**Calculated change in volume per atom and distance to the site's neighbours for chlorine-doped crystals**

This table collects calculated change in volume per atom and distance to the site's neighbours for 8 chlorine-doped crystals. The method throughout is PBE, and the program is Quantum ESPRESSO.

| crystal | crystal structure | defect | change in volume (%) | mean distance to neighbours (Å) |
|---|---|---|---|---|
| Nb3S4 | P6_3/m | Cl-doped, cell of 28 atoms | 1.13 | 2.70 |
| KLaTi2O6 | Amm2 | Cl-doped, cell of 30 atoms | 7.69 | 2.43 |
| SrS | rock salt | Cl-doped, cell of 32 atoms | −0.40 | 3.12 |
| YB2 | P6/mmm | Cl-doped, −1% biaxial strain in the (0001) plane, cell of 24 atoms | 1.91 | 2.40 |
| Al2CS | R3m | Cl-doped, cell of 28 atoms | 0.50 | 2.56 |
| CdS | wurtzite | Cl-doped, cell of 36 atoms | 1.86 | 2.83 |
| ZnO | wurtzite | Cl-doped, cell of 36 atoms | 3.79 | 2.43 |
| MnO2 | P4_2nm | Cl-doped, cell of 36 atoms | 3.56 | 2.19 |

The change in volume per atom and the distance to the site's neighbours tend to run in opposite directions here. Where the change in volume per atom is larger, the distance to the site's neighbours is mostly smaller. Compare Cl-doped KLaTi2O6 with Cl-doped MnO2: the change in volume per atom of Cl-doped KLaTi2O6 is larger (7.69 % against 3.56 %), while its distance to the site's neighbours is larger (2.43 Å against 2.19 Å). This runs against the tendency.